Elastic constant C12 and shear modulus for a set of crystals of space group I4_1/amd that contain silicon

The table lists the elastic constant C12 and shear modulus of 8 crystals of space group I4_1/amd that contain silicon. All values were calculated with MACE-MPA-0 in MACE.

```
crystal  C12 (GPa)  shear modulus (GPa)
ThSiO4        41.4                 61.0
NbWSi4        76.0                164.4
VWSi4         94.1                152.7
CoPdSi4      163.3                 19.3
WMoSi4       120.1                188.3
HfSiS4        37.7                 30.1
HfSiO4        77.8                105.3
CoPtSi4      146.6                 35.4
```

Knowing the elastic constant C12 does not help to predict the shear modulus in this set. The elastic constant C12 ranges from 37.7 GPa for HfSiS4 to 163.3 GPa for CoPdSi4.